In this exercise we look at 7 films that contain selenium. Their band gap, ionisation energy and electron affinity were calculated with PBE+D3(BJ), using GPAW, and are listed in the table. Before these calculations, the structures had been relaxed with another method, r2SCAN.

| crystal | crystal structure | film | band gap (eV) | ionisation energy (eV) | electron affinity (eV) |
|---|---|---|---|---|---|
| MgCdSe2(11-20) | R3m | 6.5 Å | 2.1 | 5.8 | 3.785 |
| Zn2CdSeS2(11-20) | P3m1 | 5.9 Å | 2.0 | 5.9 | 3.857 |
| CdSe(10-10) | wurtzite | 15.2 Å | 1.1 | 5.7 | 4.617 |
| BeSe(110) | zinc blende | 9.2 Å | 4.2 | 5.9 | 1.681 |
| Na4SeS(101) | P4/mmm | 15.3 Å | 2.3 | 4.0 | 1.733 |
| TlCuSe2(110) | I-42d | 4.1 Å | 0.3 | 4.9 | 4.565 |
| MgSe(110) | zinc blende | 8.4 Å | 2.8 | 6.3 | 3.492 |

Looking at the band gap column, the largest value belongs to BeSe(110) (4.2 eV) and the smallest to TlCuSe2(110) (0.3 eV). In most cases, a crystal with a larger band gap has a smaller electron affinity. Compare CdSe(10-10) with TlCuSe2(110). The band gap of CdSe(10-10) is larger (1.1 eV against 0.3 eV), while its electron affinity is larger (4.617 eV against 4.565 eV).